Shear modulus and elastic constant C11 of crystals of space group P4/mmm

Here we report the shear modulus and elastic constant C11 for 14 crystals of space group P4/mmm, all calculated with PET-OMAD-S using UPET 0.3.1.

| crystal | shear modulus (GPa) | C11 (GPa) |
|---|---|---|
| MgZn2Cu | 31 | 97.6 |
| LiCu4As2P | 14 | 75.2 |
| Cd3SnS4 | 31 | 108.4 |
| SnPb3Te3Se | 20 | 66.4 |
| Sc6SnB2Sb | 70 | 204.3 |
| Be2PtRu | 98 | 339.2 |
| TiNb2Ru3 | 68 | 329.2 |
| TiAl | 62 | 171.3 |
| NaLiSc2Se4 | 38 | 122.1 |
| Ta2NbRu3 | 66 | 326.3 |
| Al2CuRh | 64 | 211.7 |
| AgIr3 | 130 | 522.6 |
| NaSc2CuTe4 | 26 | 116.4 |
| NaBi | 15 | 77.7 |

The table's highest elastic constant C11 belongs to AgIr3 (522.6 GPa), its lowest to SnPb3Te3Se (66.4 GPa). In most cases, a crystal whose elastic constant C11 is higher also has a higher shear modulus. Ta2NbRu3 breaks the pattern relative to Sc6SnB2Sb. Its elastic constant C11 is higher (326.3 GPa against 204.3 GPa), while its shear modulus is lower (66 GPa against 70 GPa). The 3 crystals that contain ruthenium have a mean elastic constant C11 of 331.6 GPa. The others average 161.2 GPa.